We calculated the mean nearest-neighbour distance and density for 11 crystals that contain molybdenum using PBE in SIESTA, and the results are gathered in the table.

```
crystal    structure  mean nearest-neighbour distance (Å)  density (g/cm³)
W2MoN3         P-6m2                                 2.18            13.46
OsMo3          Pm-3n                                 2.57            12.75
HfMo2N3           Cm                                 2.19            10.58
Mo2C            Pbcn                                 2.11             8.99
VMo2N3      P6_3/mmc                                 2.13             8.14
VMo2N3         P-3m1                                 2.13             8.14
Zr2MoN3       I4/mmm                                 2.21             7.65
Ni6MoSi6      P6/mmm                                 2.39             6.56
AlAgMo2O8         P2                                 1.88             5.47
NbAl4Mo         F222                                 2.70             5.07
W2MoS6O3        Cmmm                                 2.13             4.20
```

- The largest mean nearest-neighbour distance in the table belongs to NbAl4Mo, at 2.70 Å. At the other end, AlAgMo2O8 has the smallest mean nearest-neighbour distance, at 1.88 Å.
- In this table the mean nearest-neighbour distance and the density show no clear relation to each other.
- The mean nearest-neighbour distance barely separates W2MoN3 from Zr2MoN3, 2.18 Å against 2.21 Å, while the density does: 13.46 g/cm³ for W2MoN3 and 7.65 g/cm³ for Zr2MoN3.